The table below covers 8 crystals that contain oxygen. The band gaps in it were calculated with PBEsol+D3, using GPAW. Just so it's clear, the relaxation of the structures was done earlier, with PBE. The mean atomic mass is set by the formula alone, and the calculations don't enter into it.

```
crystal	mean atomic mass (u)	band gap (eV)
LiSbO2 (Pmma)	40	1.6
LiBiO3 (R-3c)	53	0.6
CuSeO4 (Cmcm)	34	0.0
Al2TeO6 (P4_2/mnm)	31	1.7
Li2Al2SiGe3O12 (P1)	25	3.6
SiO2 (P3_221)	20	5.6
In2CuSnO6 (P-6m2)	51	0.0
Li4Se6CO (P31m)	44	0.0
```

Now compare mean atomic mass with band gap: crystals with a higher mean atomic mass mostly have a smaller band gap. Not every crystal fits, though. LiBiO3 has a mean atomic mass of 53 u against 34 u for CuSeO4, but its band gap, at 0.6 eV, is larger than the 0.0 eV of CuSeO4.